## Calculated values of Debye temperature, elastic constant C44, elastic constant C13 and formation energy for crystals of space group I4/mmm that contain molybdenum

Using VASP 6.6.1 with PBEsol, the Debye temperature, elastic constant C44, elastic constant C13 and formation energy were calculated for 14 crystals of space group I4/mmm that contain molybdenum, and the table below presents them side by side.

```
crystal	elastic Debye temperature (K)	C44 (GPa)	C13 (GPa)	formation energy (eV/atom)
W2Mo	396.8	136	200.7	-0.01
WMo2	425.6	122	187.1	-0.01
Pd8Mo	350.5	111	185.6	-0.12
Ta2Mo	261.5	42	170.0	-0.14
TaMo2	396.3	103	166.6	-0.17
Ta2Mo3	373.6	87	160.9	-0.19
NbMo2	432.2	87	155.2	-0.11
Nb2Mo	346.1	47	144.9	-0.10
Ti2MoN3	731.5	97	140.8	-1.41
Ti2MoCN2	822.1	144	129.2	-1.25
TiMo2	441.4	74	129.0	-0.17
Ti2RuMo2	482.4	92	128.7	-0.43
W2MoSi6	655.4	209	99.0	-0.50
MoGe2	530.3	153	89.6	-0.24
```

Ti2MoCN2 and Ti2RuMo2 have nearly the same elastic constant C13, 129.2 GPa and 128.7 GPa, yet their formation energy differs clearly, at −1.25 eV/atom and −0.43 eV/atom respectively. Crystals with a higher elastic constant C13 tend to have a higher formation energy as well, although this is a tendency rather than a strict rule. Compare Ti2MoN3 with MoGe2: Ti2MoN3 has the higher elastic constant C13, 140.8 GPa against 89.6 GPa, while its formation energy of −1.41 eV/atom is lower than the −0.24 eV/atom of MoGe2. Another case runs against the tendency too. The elastic constant C13 of Ta2Mo is higher than that of Nb2Mo, 170.0 GPa as against 144.9 GPa, but Ta2Mo shows a lower formation energy, −0.14 eV/atom as opposed to −0.10 eV/atom. Among the crystals in the table, 4 contain titanium. Their mean formation energy is −0.81 eV/atom, whereas the mean for the others is −0.16 eV/atom.